Calculations with PBEsol in GPAW 26.7.0 were carried out for 8 films that contain gallium, and the resulting mean nearest-neighbour distance, density of states near the Fermi level, surface energy and work function are collected below.

```
crystal            crystal structure    film  mean nearest-neighbour distance (Å)  DOS within 0.2 eV of the Fermi level (states/eV per atom)  surface energy (J/m²)  work function (eV)
Be2GaCo4Ge(11-20)               R-3m   9.6 Å                                 2.32                                                      0.668                    2.4                 5.0
TaAlGa2(100)                   I-4m2   3.8 Å                                 2.65                                                      0.630                    2.0                 4.1
TiGaNiRu(110)                   P4mm   4.3 Å                                 2.45                                                      0.763                    1.8                 4.6
MnGa(110)                     P4/mmm   9.4 Å                                 2.58                                                      0.708                    1.7                 4.6
GaPd2(001)                      Pnma  11.7 Å                                 2.52                                                      0.409                    1.7                 4.6
ScZrGa2(110)                    Pmmm   9.6 Å                                 2.84                                                      0.889                    1.4                 4.0
ZnAl2Ga2Pt(010)                  R3m   8.4 Å                                 2.51                                                      0.469                    1.2                 4.5
Li2GaPd(110)                   F-43m   6.4 Å                                 2.52                                                      0.505                    1.0                 3.6
```

At the ends of the range of the work function stand Be2GaCo4Ge(11-20) (5.0 eV) and Li2GaPd(110) (3.6 eV). A general tendency is seen: as the work function becomes larger, the surface energy mostly becomes higher too. The tendency does not hold for MnGa(110) compared with TaAlGa2(100). With work function values of 4.6 eV and 4.1 eV, their surface energies are 1.7 J/m² and 2.0 J/m², so the surface energy of MnGa(110) is lower.